Calculated band gaps are given for 10 crystals of space group P1. The calculations used HSE06@PBE and were run in GPAW. Geometry relaxation had been carried out with PBE+D3(BJ) and was not repeated here. Mean atomic masses follow from the formula of each crystal and are not results of the calculations.

| crystal | band gap (eV) | mean atomic mass (u) |
|---|---|---|
| W4Se3S5 | 1.36 | 94.4 |
| YTaBr7Cl | 2.82 | 86.5 |
| Zr2Br7Cl | 4.17 | 77.7 |
| YTaBr5Cl3 | 2.71 | 77.6 |
| Be4I5Br3 | 5.27 | 75.9 |
| Zr2Br5Cl3 | 4.21 | 68.8 |
| ZrHfBr2Cl6 | 4.71 | 64.2 |
| Se5S4 | 1.67 | 58.1 |
| Si2Se3S | 2.65 | 54.2 |
| Se2S7 | 2.25 | 42.5 |

The band gap ranges from 1.36 eV for W4Se3S5 to 5.27 eV for Be4I5Br3. Sorting the crystals by mean atomic mass gives no systematic ordering of the band gap. For the 4 crystals in the table that contain sulfur, the band gap averages 1.98 eV. The remaining crystals average 3.98 eV.